For 8 crystals of space group P4/mmm that contain tungsten, the volume per atom, density of states near the Fermi level and density below were computed with PBEsol using VASP 6.6.1.

```
crystal     volume per atom (Å³)  DOS within 0.2 eV of the Fermi level (states/eV per atom)  density (g/cm³)
K2ZrWS6                     22.9                                                       0.38              4.0
NbCo6W                      11.3                                                       0.96             11.5
MnCo2Ni2W5                  13.0                                                       1.17             15.4
TiRu6W                      13.9                                                       1.17             12.5
PtIrW6                      15.4                                                       0.84             20.1
Al5RuW2                     14.7                                                       0.56              8.5
TaAl5CuW                    14.9                                                       0.38              7.9
W2SiN                       12.8                                                       0.75             13.3
```

- Where the density of states near the Fermi level is higher, the density tends to be higher too.
- The trend fails for TiRu6W against PtIrW6. With the higher density of states near the Fermi level (1.17 states/eV per atom against 0.84 states/eV per atom), TiRu6W has the lower density (12.5 g/cm³ against 20.1 g/cm³).
- NbCo6W is another exception: its density of states near the Fermi level is higher than that of W2SiN (0.96 states/eV per atom against 0.75 states/eV per atom), yet its density of 11.5 g/cm³ is lower than the 13.3 g/cm³ of W2SiN.